# Crystals of space group Fm-3m: mean nearest-neighbour distance and band gap

The mean nearest-neighbour distance and band gap of 10 crystals of space group Fm-3m in this table come from MS2 calculations in GPAW 26.7.0.

| crystal | mean nearest-neighbour distance (Å) | band gap (eV) |
|---|---|---|
| Ag2SiF6 | 1.94 | 2.4 |
| Ba2NiWO6 | 2.13 | 2.4 |
| BaSrTi2O6 | 2.14 | 2.2 |
| BaSrHf2O6 | 2.25 | 3.9 |
| AlCu3 | 2.50 | 0.0 |
| V3Al | 2.61 | 0.0 |
| AlRe3 | 2.65 | 0.0 |
| Li3Au | 2.70 | 0.0 |
| Li3Hg | 2.81 | 0.0 |
| K3Sb | 3.66 | 1.3 |

Where the band gap is larger, the mean nearest-neighbour distance is usually smaller. The trend fails for K3Sb against AlCu3. Band gap: 1.3 eV and 0.0 eV. Mean nearest-neighbour distance: 3.66 Å and 2.50 Å. So K3Sb has the larger band gap, yet its mean nearest-neighbour distance is larger. K3Sb has the largest mean nearest-neighbour distance in the table, 3.66 Å, and Ag2SiF6 the smallest, 1.94 Å.